Crystals of space group Fmmm: mean nearest-neighbour distance and density

Using VASP 6.6.1 with PBEsol, we computed the mean nearest-neighbour distance and density of 12 crystals of space group Fmmm. The results are listed in the table. Unlike the other columns, the mean atomic mass did not come from the calculations, since it follows from the formula alone.

| crystal | mean atomic mass (u) | mean nearest-neighbour distance (Å) | density (g/cm³) |
|---|---|---|---|
| TiSiO4 | 23.32 | 1.6802 | 1.8 |
| Al2Cl3F3 | 27.16 | 2.0042 | 2.6 |
| SrCa3As2H2 | 44.96 | 2.5392 | 3.3 |
| SiGe | 50.36 | 2.3890 | 3.7 |
| CaPd2Si2 | 61.82 | 2.5644 | 6.0 |
| GaInTeSe | 97.78 | 2.6998 | 6.1 |
| Pd2SeO | 76.95 | 2.1945 | 7.8 |
| Cd2SnPb5Te6Se2 | 143.94 | 3.0576 | 7.9 |
| Ti2Nb2CoRu3 | 80.46 | 2.6595 | 9.2 |
| TiMo6 | 89.08 | 2.6946 | 9.6 |
| WMo6 | 108.51 | 2.7120 | 11.7 |
| W2Mo | 154.54 | 2.7245 | 16.4 |

When the crystals were compared, those with a larger mean nearest-neighbour distance mostly also had a higher mean atomic mass. SrCa3As2H2 and Pd2SeO went against this. With 2.5392 Å, SrCa3As2H2 had a larger mean nearest-neighbour distance than Pd2SeO, which had 2.1945 Å. Even so, the mean atomic mass of SrCa3As2H2, 44.96 u, was lower than that of Pd2SeO, 76.95 u.